PBE+U calculations in VASP give the net spin moment per atom and formation energy shown below for 10 crystals that contain oxygen. The mean atomic mass is taken from the formula rather than computed.

```
crystal             mean atomic mass (u)  net moment per atom (μB)  formation energy (eV/atom)
Li4Cr3BiO8 (R-3m)                  32.55                       0.6                       −2.12
NaMn3O6F (R-3)                     27.53                       0.8                       −1.83
Na5CoO4 (Pmn2_1)                   23.79                       0.0                       −1.54
CsNa7Ni2O6 (C2/m)                  31.70                       0.0                       −1.37
KVW2O8 (Imma)                      48.81                       0.0                       −2.30
V2PbBi2O9 (Cmc2_1)                 62.22                       0.0                       −2.00
VZnCoO4 (P4_122)                   34.18                       0.0                       −1.97
SrLaNiO4 (Cmcm)                    49.89                       0.1                       −2.67
Cs4FeO3 (P-1)                      79.44                       0.5                       −1.40
Mg2Ta2CoO8 (C2/c)                  45.96                       0.2                       −2.98
```

For the 3 entries that contain vanadium, the mean net spin moment per atom comes to 0.0 μB, compared with 0.3 μB for the rest. In this set, the formation energy does not follow the net spin moment per atom in any clear way.